### Effective electron mass, minimum optical phonon frequency and shear modulus of crystals that contain tin

This brief collects calculated values of effective electron mass, minimum optical phonon frequency and shear modulus for 9 crystals that contain tin. All calculations were done with r2SCAN in VASP.

\begin{tabular}{lrrrr}
\hline
crystal & structure & electron mass (mₑ) & min. optical phonon at Γ (cm⁻¹) & shear modulus (GPa) \\
\hline
KSnSb & P6\_3mc & 0.10 & 32.50 & 14.87 \\
SnO2 & Pa-3 & 0.17 & 109.76 & 115.70 \\
Si5Sn3 & P-43m & 0.18 & 74.50 & 46.97 \\
SrSnO3 & cubic perovskite & 0.23 & 85.72 & 101.85 \\
SnSiO4 & Cmmm & 0.30 & 149.27 & 140.45 \\
SiSnC2 & P6\_3mc & 0.31 & 86.94 & 122.82 \\
Si2GeSnO8 & Cmmm & 0.33 & 170.73 & 159.34 \\
HfSnO4 & Cmmm & 0.36 & 122.93 & 105.19 \\
PtSnO4 & P2/m & 0.62 & 65.52 & 91.73 \\
\hline
\end{tabular}

- In most cases, a crystal whose minimum optical phonon frequency is higher also has a higher shear modulus.
- One exception is HfSnO4. Its minimum optical phonon frequency of 122.93 cm⁻¹ is higher than the 86.94 cm⁻¹ of SiSnC2, but its shear modulus, 105.19 GPa, is lower than that of SiSnC2, 122.82 GPa.
- The highest shear modulus in the table belongs to Si2GeSnO8, at 159.34 GPa, and the lowest to KSnSb, at 14.87 GPa.